The table lists volume per atom and density for 10 crystals of space group P-6m2, calculated with PBE in GPAW 26.7.0. Mean atomic masses are taken from the formulas, not from the calculations.

```
crystal	volume per atom (Å³)	density (g/cm³)	mean atomic mass (u)
TaMo5N6	10.294	10.01	62
ScBe2N2Cl	10.704	3.27	21
Nb4WC2N3	10.909	9.46	62
Hf2WMoN4	10.940	13.14	87
AlInCo2Cu2	13.493	7.93	64
CaPbO2	16.108	7.20	70
ScNb	21.265	5.38	69
Mg2TeSe	23.795	4.45	64
SrGeSn	30.336	5.09	93
KBa6Sc	56.130	3.36	114
```

The volume per atom is largest for KBa6Sc, at 56.130 Å³, and smallest for TaMo5N6, at 10.294 Å³. The mean atomic mass and the volume per atom largely follow each other: a higher mean atomic mass usually comes with a larger volume per atom. One exception is Hf2WMoN4 compared with Mg2TeSe: its mean atomic mass is higher (87 u against 64 u), but its volume per atom is smaller (10.940 Å³ against 23.795 Å³). The 4 crystals that contain nitrogen have a mean volume per atom of 10.712 Å³, the others one of 26.855 Å³.